The 10 crystals of two elements in the table were treated with CHGNet 0.3.0 in the chgnet package, and their volume per atom, minimum optical phonon frequency, elastic constant C13 and shear modulus are given as calculated.

| crystal | structure | volume per atom (Å³) | min. optical phonon at Γ (cm⁻¹) | C13 (GPa) | shear modulus (GPa) |
|---|---|---|---|---|---|
| TaN | WC type | 10.92 | 394 | 291 | 78.47 |
| NbN | WC type | 11.12 | 433 | 277 | 59.94 |
| HfO2 | rutile | 12.72 | 83 | 166 | 84.34 |
| TiO2 | P4_2/mnm | 10.69 | −111 | 149 | 90.81 |
| SiO2 | rutile | 8.04 | 193 | 132 | 147.55 |
| SiO2 | P4_2/mnm | 8.04 | 203 | 132 | 150.32 |
| GeO2 | P4_2/mnm | 9.74 | 148 | 120 | 99.18 |
| SnO2 | rutile | 12.59 | 97 | 112 | 55.27 |
| ZnS | wurtzite | 20.28 | 82 | 50 | 22.48 |
| InAs | wurtzite | 29.73 | 23 | 27 | 5.17 |

Crystals with a larger volume per atom tend to have a lower shear modulus. HfO2 is an exception: its volume per atom is larger than that of NbN (12.72 Å³ against 11.12 Å³), yet its shear modulus is higher (84.34 GPa against 59.94 GPa).

Crystals that contain oxygen, 6 in number, average 104.58 GPa in shear modulus, while the remainder average 41.52 GPa. Among these crystals, the shear modulus is highest for SiO2 (P4_2/mnm) (150.32 GPa) and lowest for InAs (5.17 GPa).

The phonon frequencies listed here follow the usual convention: imaginary frequencies appear as negative values, and their presence means the structure is not stable as given.